Computed density of states near the Fermi level and maximum atomic spin moment of selected point defects in crystals that contain aluminium

The density of states near the Fermi level and maximum atomic spin moment of 7 point defects in crystals that contain aluminium were calculated with PBE, using Quantum ESPRESSO, and are collected in the table.

| crystal | crystal structure | defect | DOS within 0.4 eV of the Fermi level (states/eV per atom) | max. spin moment of an atom (μB) |
|---|---|---|---|---|
| Al2Ni3Pt3 | Pmmm | 12.5% Fe, +2.4% biaxial strain in the (001) plane | 0.750 | 3.138 |
| Al2CoCu | P4/mmm | Al-on-Cu antisite, cell of 32 atoms | 0.394 | 0.463 |
| Al3CoPtRh | P4mm | Pt-on-Co antisite, cell of 24 atoms | 0.441 | 0.888 |
| Al2CoRh | P4/mmm | 25% Zn | 0.436 | 0.502 |
| Al4Co | R-3m | 25% Mn | 0.506 | 2.800 |
| Al3CoAg2 | P3m1 | Ge-doped, cell of 24 atoms | 0.488 | 0.528 |
| Ti4Al7Co | Pmmm | 14.3% Zn | 0.667 | 1.088 |

A higher density of states near the Fermi level generally goes with a larger maximum atomic spin moment in this set. The tendency does not hold for Ge-doped Al3CoAg2 relative to the Pt-on-Co antisite in Al3CoPtRh: with 0.488 states/eV per atom against 0.441 states/eV per atom, Ge-doped Al3CoAg2 has the higher density of states near the Fermi level, but its maximum atomic spin moment of 0.528 μB is smaller than that of the Pt-on-Co antisite in Al3CoPtRh, 0.888 μB. Among the entries, the largest maximum atomic spin moment belongs to Al2Ni3Pt3 with 12.5% Fe, at 3.138 μB, and the smallest to the Al-on-Cu antisite in Al2CoCu, at 0.463 μB.